## Computed elastic constant C44 and transverse speed of sound for crystals of three elements

Let me start with what is in the table: 16 crystals of three elements and their elastic constant C44 and transverse speed of sound, each value from a UPET calculation with PET-OMat-S.

| crystal | structure | C44 (GPa) | transverse speed of sound (km/s) |
|---|---|---|---|
| TaMoN2 | P6_3/mmc | 258.59 | 4.47 |
| Nb3V2N5 | I4/mmm | 86.78 | 4.17 |
| CoNiPt2 | R-3m | 77.88 | 2.45 |
| Al3BAs4 | P-43m | 60.60 | 3.56 |
| ScIn3C3 | P6_3/mmc | 56.36 | 3.11 |
| MoSnO4 | I4_1md | 54.90 | 3.43 |
| Co2PtSi6 | P-3m1 | 53.21 | 2.81 |
| MoPbO3 | cubic perovskite | 50.69 | 2.22 |
| Co2CuAg | P-6m2 | 40.53 | 2.38 |
| BaGa3Cu | I4mm | 36.20 | 2.11 |
| Lu3AsSe3 | R3m | 27.25 | 1.80 |
| Ga2InAs3 | P6_3mc | 27.04 | 2.48 |
| Zr2NiPt | P4/mmm | 26.32 | 1.21 |
| Al4InSb5 | R3m | 22.26 | 2.38 |
| SrLiAs | P-6m2 | 16.14 | 2.54 |
| LaPd2As2 | P4/mmm | 12.14 | 1.78 |

If we look down the elastic constant C44 column, TaMoN2 has the highest elastic constant C44, 258.59 GPa, while LaPd2As2 has the lowest elastic constant C44, 12.14 GPa. Broadly, crystals with a higher elastic constant C44 also have a higher transverse speed of sound, though not every pair follows this. One exception is MoPbO3 against SrLiAs: MoPbO3 has the higher elastic constant C44 (50.69 GPa against 16.14 GPa), yet its transverse speed of sound is lower, 2.22 km/s against 2.54 km/s. If you put CoNiPt2 next to MoSnO4, you see the tendency fail again. The elastic constant C44 of CoNiPt2 is higher (77.88 GPa against 54.90 GPa), but its transverse speed of sound (2.45 km/s) is lower than that of MoSnO4 (3.43 km/s). The 3 crystals that contain molybdenum have a mean elastic constant C44 of 121.39 GPa, and the rest a mean of 41.75 GPa.